Results for crystals that contain oxygen: band gap, mean nearest-neighbour distance and effective hole mass

Calculated band gap, mean nearest-neighbour distance and effective hole mass are given for 9 crystals that contain oxygen. The calculations used PBEsol and were run in GPAW.

```
crystal,structure,band gap (eV),mean nearest-neighbour distance (Å),hole mass (mₑ)
HfSnPb2O6,R3m,3.0,2.11,0.890
Ta2CdO6,P4_2/mnm,2.7,2.01,1.979
ZnSiO3,Imm2,2.5,1.84,0.969
ZnGeO3,R-3,2.3,1.91,1.997
ZrSnPb2O6,I4/m,2.2,2.17,0.821
Hf2GeSnO8,Cmmm,1.9,1.98,1.742
Ca2TaBiO6,Fm-3m,1.7,2.20,0.339
Sr3SeO2,P-3m1,1.5,2.70,0.595
TaSbO4,Cmmm,0.8,2.03,1.257
```

Crystals with a larger mean nearest-neighbour distance tend to have a smaller effective hole mass, though not in every case. The tendency does not hold for Ta2CdO6 compared with ZnSiO3. With a larger mean nearest-neighbour distance (2.01 Å, against 1.84 Å for ZnSiO3), Ta2CdO6 has a larger effective hole mass, 1.979 mₑ against 0.969 mₑ. Ta2CdO6 (mean nearest-neighbour distance 2.01 Å) and TaSbO4 (mean nearest-neighbour distance 2.03 Å) are nearly matched in mean nearest-neighbour distance. Their effective hole masses, 1.979 mₑ and 1.257 mₑ, are not.